Using VASP 6.6.1 at the PBE level, we obtain the formation energy, minimum direct gap and volume per atom of 15 crystals that contain nitrogen, listed in the table. Unlike the other columns, the mean atomic mass results from the formula alone.

| crystal | structure | formation energy (eV/atom) | mean atomic mass (u) | minimum direct gap (eV) | volume per atom (Å³) |
|---|---|---|---|---|---|
| AlIn3N4 | Pm | -0.219 | 53.43 | 0.293 | 14.6 |
| LuSc2AlN4 | I-4m2 | -1.544 | 43.49 | 0.294 | 11.5 |
| AlIn4N5 | R-3m | 0.092 | 55.63 | 0.392 | 12.1 |
| Sc6GaN7 | Immm | -1.618 | 31.25 | 0.505 | 11.3 |
| Hf5GeN8 | R-3m | -1.273 | 76.94 | 0.774 | 12.9 |
| LiRuN | P6_3mc | -0.116 | 40.67 | 0.983 | 12.7 |
| B3AsN2 | I-4m2 | -0.178 | 22.56 | 1.003 | 8.3 |
| ScAlIn2N4 | P2/m | -0.503 | 44.70 | 1.183 | 11.6 |
| Ti4SN4O | Cm | -1.549 | 29.56 | 2.010 | 17.2 |
| Sc2Al2BN5 | R3m | -1.061 | 22.47 | 2.155 | 11.3 |
| ScAl2GaN4 | R-3m | -1.030 | 28.08 | 2.182 | 9.6 |
| Li4HN | I4_1/a | -0.407 | 7.13 | 2.355 | 9.6 |
| KAuC2N2 | R-3 | -0.157 | 48.02 | 2.956 | 24.1 |
| HfSi5N8 | I-4 | -0.982 | 30.78 | 3.358 | 10.7 |
| Al5BN6 | R32 | -1.142 | 19.15 | 3.544 | 9.8 |

The volume per atom is largest for KAuC2N2, at 24.1 Å³, and smallest for B3AsN2, at 8.3 Å³. Sorting by volume per atom, we find that the mean atomic mass mostly rises along with it. A comparison of Ti4SN4O and ScAlIn2N4 runs against this tendency. Ti4SN4O has the larger volume per atom of the two (17.2 Å³ against 11.6 Å³), while its mean atomic mass (29.56 u) is lower than that of ScAlIn2N4 (44.70 u). A further exception appears for KAuC2N2 and Hf5GeN8. Although KAuC2N2 has the larger volume per atom, with 24.1 Å³ against 12.9 Å³ for Hf5GeN8, the calculation gives KAuC2N2 a mean atomic mass of 48.02 u, which is lower than the 76.94 u of Hf5GeN8.